Lattice parameter a and formation energy for a set of crystals of space group P3m1

This table covers 9 crystals of space group P3m1. The columns give lattice parameter a and formation energy, calculated with PBE+D3(BJ) using GPAW.

\begin{tabular}{lrr}
\hline
crystal & a (Å) & formation energy (eV/atom) \\
\hline
ReSn3Se2S6 & 3.53 & -0.220 \\
W2MoSnS8 & 3.26 & -0.717 \\
HfPtSnSe6 & 3.76 & -0.683 \\
PtAsBr & 3.63 & -0.318 \\
GeSnAs2 & 3.93 & 0.083 \\
NbWMo2Se8 & 3.31 & -0.689 \\
TaReMo2S8 & 3.20 & -0.902 \\
Ge2TeS3 & 3.43 & -0.252 \\
Pt3TeSe5 & 3.82 & -0.366 \\
\hline
\end{tabular}

The lattice parameter a and the formation energy tend to rise together. HfPtSnSe6 and Ge2TeS3 go against the tendency. The lattice parameter a is larger for HfPtSnSe6, at 3.76 Å against 3.43 Å. Its formation energy is still lower, at -0.683 eV/atom against -0.252 eV/atom. Pt3TeSe5 and ReSn3Se2S6 are another exception. Pt3TeSe5 has the larger lattice parameter a, at 3.82 Å against 3.53 Å. Yet its formation energy is lower, at -0.366 eV/atom against -0.220 eV/atom.